# Table of shear modulus and volume per atom: crystals of space group Pmmn

The table gives shear modulus and volume per atom for 15 crystals of space group Pmmn, calculated with MACE-MPA-0 in MACE.

| crystal | shear modulus (GPa) | volume per atom (Å³) |
|---|---|---|
| InPtSn | 28.80 | 22.849 |
| HfVN2 | 114.37 | 10.250 |
| TiAgPd2 | 48.11 | 15.854 |
| VCu3 | 51.59 | 12.599 |
| Cu3Sn | 35.51 | 14.427 |
| Au3Pd3Ir4 | 64.36 | 15.611 |
| TiAlN2 | 159.33 | 9.124 |
| Gd4BiSbO4 | 32.62 | 20.718 |
| Ni3Si2Ge | 62.30 | 12.101 |
| CoNiIr2Ru4 | 178.93 | 13.378 |
| AuPd3Pt | 48.90 | 15.971 |
| HfNb3Ge4 | 48.48 | 17.364 |
| ZrNbC2 | 178.85 | 12.240 |
| NbNi2Ge | 61.44 | 13.573 |
| CrAl2N3 | 109.43 | 8.509 |

The shear modulus ranges from 28.80 GPa for InPtSn to 178.93 GPa for CoNiIr2Ru4. Crystals with a larger volume per atom mostly have a lower shear modulus. One exception: CoNiIr2Ru4 has a larger volume per atom than CrAl2N3, 13.378 Å³ against 8.509 Å³, but a higher shear modulus, 178.93 GPa against 109.43 GPa. Likewise for Au3Pd3Ir4 and VCu3. The volume per atom of Au3Pd3Ir4 is larger (15.611 Å³ against 12.599 Å³), but its shear modulus is higher (64.36 GPa against 51.59 GPa). The volume per atom hardly differs between CoNiIr2Ru4 and NbNi2Ge, 13.378 Å³ and 13.573 Å³. Their shear modulus does: 178.93 GPa and 61.44 GPa.